The values in this table were calculated, not taken from elsewhere: density, formation energy, density of states near the Fermi level and mean nearest-neighbour distance for 11 crystals that contain silicon, from r2SCAN runs in VASP 6.6.1.

| crystal | density (g/cm³) | formation energy (eV/atom) | DOS within 0.2 eV of the Fermi level (states/eV per atom) | mean nearest-neighbour distance (Å) |
|---|---|---|---|---|
| HfV2SiC4 (P3m1) | 6.1 | -0.144 | 0.54 | 1.94 |
| Si2GeC (R3m) | 3.7 | 0.377 | 0.06 | 2.05 |
| Co3NiSi3Ge (Pm) | 6.8 | -0.358 | 0.33 | 2.27 |
| Si4Ge4PbC (Imm2) | 5.0 | 0.310 | 0.13 | 2.31 |
| CoPdSi4 (P4/mmm) | 5.5 | -0.314 | 0.21 | 2.34 |
| TiPtRu2Si4 (Pm) | 8.1 | -0.623 | 0.20 | 2.43 |
| VSi (Cmmm) | 5.2 | -0.324 | 0.64 | 2.47 |
| TiIrSi4 (Amm2) | 7.0 | -0.241 | 0.43 | 2.50 |
| VSiGe (F222) | 6.2 | -0.226 | 0.52 | 2.50 |
| Ta2WSi6 (C222) | 9.4 | -0.368 | 0.25 | 2.55 |
| W2MoSi6 (Fmmm) | 8.7 | -0.358 | 0.07 | 2.59 |

Crystals with a larger mean nearest-neighbour distance mostly had a higher density as well. VSi and Co3NiSi3Ge did not fit this. The mean nearest-neighbour distance of VSi was larger (2.47 Å against 2.27 Å), but its density was lower, 5.2 g/cm³ against 6.8 g/cm³. W2MoSi6 had the largest mean nearest-neighbour distance in the table (2.59 Å), and HfV2SiC4 had the smallest mean nearest-neighbour distance (1.94 Å).